Point defects in crystals that contain indium: change in volume per atom and distance to the site's neighbours

Below are the calculated change in volume per atom and distance to the site's neighbours of 8 point defects in crystals that contain indium. All values were obtained with PBE in Quantum ESPRESSO.

```
crystal     crystal structure                      defect  change in volume (%)  mean distance to neighbours (Å)
LaIn3              Cu3Au type   Y-doped, cell of 32 atoms                  −1.1                           3.3440
InCo3SnS2                R-3m  Bi-doped, cell of 28 atoms                   0.9                           2.7191
AlIn2P3                  P3m1   S-doped, cell of 24 atoms                   0.6                           2.5857
InAgSe2                 I-42d  Sn-doped, cell of 32 atoms                   0.7                           2.7113
Sc2AlIn2N5               Imm2                       20% O                   4.0                           2.3646
Al2GaInP4                  Pm                      25% Ge                   3.4                           2.5203
AlGaIn2O6                  R3  Cd-doped, cell of 40 atoms                   4.7                           2.2620
InSb              zinc blende  Te-doped, cell of 32 atoms                   1.0                           2.9928
```

The largest distance to the site's neighbours in the table belongs to Y-doped LaIn3, at 3.3440 Å. The smallest distance to the site's neighbours belongs to Cd-doped AlGaIn2O6, at 2.2620 Å. In most cases, a larger change in volume per atom goes with a smaller distance to the site's neighbours.

The tendency does not hold for Te-doped InSb and S-doped AlIn2P3. The change in volume per atom of Te-doped InSb is larger, 1.0 % against 0.6 %, but its distance to the site's neighbours, 2.9928 Å, is larger than that of S-doped AlIn2P3, 2.5857 Å. The mean distance to the site's neighbours is 2.4331 Å among the 4 crystals that contain aluminium and 2.9418 Å among the others.